**Mean nearest-neighbour distance, formation energy and density of states near the Fermi level across crystals that contain ruthenium**

Below are mean nearest-neighbour distance, formation energy and density of states near the Fermi level of 7 crystals that contain ruthenium. The values come from LAK calculations run in VASP 6.6.1. Atomic masses were taken from the formulas. They are not calculation output.

| crystal | structure | mean nearest-neighbour distance (Å) | formation energy (eV/atom) | mean atomic mass (u) | DOS within 0.2 eV of the Fermi level (states/eV per atom) |
|---|---|---|---|---|---|
| AlRu | CsCl type | 2.6008 | −0.7484 | 64.03 | 0.776 |
| VRu | CsCl type | 2.6170 | −0.3300 | 76.01 | 1.488 |
| TaNbRu2 | I4/mmm | 2.7846 | −0.3290 | 119.00 | 1.012 |
| Ta3Ru | Fm-3m | 2.8269 | −0.2303 | 160.98 | 0.664 |
| TaRu2 | P6_422 | 2.6765 | −0.0925 | 127.70 | 1.229 |
| TaRuW2 | F-43m | 2.7641 | −0.0677 | 162.43 | 0.661 |
| IrRu3 | Pmm2 | 2.6837 | −0.0600 | 123.86 | 0.849 |

The highest formation energy in the table belongs to IrRu3 (−0.0600 eV/atom), the lowest to AlRu (−0.7484 eV/atom). Crystals with a higher formation energy mostly have a higher mean atomic mass as well. IrRu3 and Ta3Ru go against this tendency. IrRu3 has the higher formation energy (−0.0600 eV/atom against −0.2303 eV/atom), yet its mean atomic mass is lower: 123.86 u against 160.98 u. Compare VRu and TaNbRu2: formation energy nearly equal at −0.3300 eV/atom and −0.3290 eV/atom, mean atomic mass well apart at 76.01 u and 119.00 u.